**Lattice parameter a, lattice parameter b and transverse speed of sound of crystals of space group Cmm2 that contain oxygen: calculated values**

The table lists 8 crystals of space group Cmm2 that contain oxygen together with their lattice parameter a, lattice parameter b and transverse speed of sound. All values were calculated with PBEsol in the unnamed plane-wave code.

```
crystal       a (Å)  b (Å)  transverse speed of sound (km/s)
Nb2VWO8      6.7292   6.82                               4.0
Mg2Sb3AsO12  6.5262   6.55                               4.2
Mg2Bi3SbO12  6.7861   6.81                               3.1
Mg2BiSb3O12  6.6618   6.69                               3.7
SiGeSn2O8    6.4058   6.42                               4.3
HfSiGeSnO8   6.4144   6.53                               4.1
Hf2SiGeO8    6.4277   6.47                               4.0
Mg2TaSb3O12  6.6396   6.65                               3.9
```

Of all the crystals, SiGeSn2O8 has the highest transverse speed of sound, with 4.3 km/s. At the other end stands Mg2Bi3SbO12, with 3.1 km/s. Compare any two crystals in the table. In most cases, the one with the larger lattice parameter a has the lower transverse speed of sound.

An exception to the trend: Nb2VWO8 has a larger lattice parameter a than Mg2TaSb3O12 (6.7292 Å against 6.6396 Å), but a higher transverse speed of sound (4.0 km/s against 3.9 km/s). Some crystals here contain antimony, namely 4 of them. Their transverse speed of sound averages 3.7 km/s. The rest average 4.1 km/s.

A calculation like this cannot settle whether a crystal can be made. Several of the crystals here exist only on paper.